## Computed maximum atomic spin moment and density across crystals that contain oxygen

We calculated the maximum atomic spin moment and density for 16 crystals that contain oxygen using PBE in VASP 6.6.1, and the results are gathered in the table.

```
crystal,max. spin moment of an atom (μB),density (g/cm³)
BaRuSnPbO6 (I-4),1.38,7.955
HfVO4 (Pc),0.99,7.551
GdAlO3 (cubic perovskite),6.77,7.389
Mg2Co3HgO6 (P3m1),2.67,6.741
CaCu3Ru4O12 (Im-3),0.71,6.586
CoNi2O3 (P-3m1),2.54,6.561
Ba2ZrMnO6 (P4/mmm),2.79,6.264
CdCoO2 (R3m),2.55,5.927
V3MnAg2O8 (R3m),4.28,5.513
MnCdO2 (R3m),4.30,5.473
NbV2FeO8 (C2/m),3.34,4.941
Li4FeCo3O8 (R-3m),0.98,4.889
CrO2 (P4_2/mnm),2.11,4.822
Li2FeNiO4 (I-4m2),2.98,4.674
MnSnAs2O8 (C2/m),4.43,4.602
K2NiO2 (I4/mmm),1.21,2.712
```

There is no clear trend linking the density to the maximum atomic spin moment in this set. The highest density in the table belongs to BaRuSnPbO6, at 7.955 g/cm³. At the other end, K2NiO2 has the lowest density, at 2.712 g/cm³.